## Calculated shear modulus and bulk modulus for crystals of three elements

Below you'll find shear modulus and bulk modulus for 18 crystals of three elements. These are calculated values. I used CP2K 2026.2 with PBE+D3. The mean atomic mass is not a result of the runs. It comes from the formula.

```
crystal      structure  shear modulus (GPa)  bulk modulus (GPa)  mean atomic mass (u)
GePb3C2           Imm2                   31               57.97                   120
H4NF            P6_3mc                    6               34.59                     6
GaAgSe2          I-42d                   16               57.10                    84
Ga2TeSe            R3m                   18               27.18                    87
CsRbH2            R-3m                    8                9.61                    55
Al2TeSe2          R-3m                   22               38.40                    68
CdHgI4           P-4m2                    5               14.04                   137
In2BP3           I-4m2                   39               80.03                    56
CsRbCl2           R-3m                    6               11.81                    72
ZnCdSe2           P3m1                   19               54.98                    84
AlBAs2           P-4m2                   63               89.02                    47
SnPbBr6             R3                    6               13.49                   101
Al3AsP2           P3m1                   46               79.00                    36
LiAgS     half-Heusler                   17               58.50                    49
CuAg3I4          P-43m                    5               33.16                   112
Al2SbAs           P3m1                   34               58.95                    63
SiGeO4            Pmmm                  154              233.40                    27
Mg3ZnS4          Pm-3m                   57               79.51                    33
```

Shear modulus and bulk modulus tend to go together. Where the shear modulus is higher, the bulk modulus is usually higher too. The trend breaks for CsRbH2 and CuAg3I4. Their shear moduli are 8 GPa and 5 GPa, their bulk moduli 9.61 GPa and 33.16 GPa. So CsRbH2 has the higher shear modulus but a lower bulk modulus.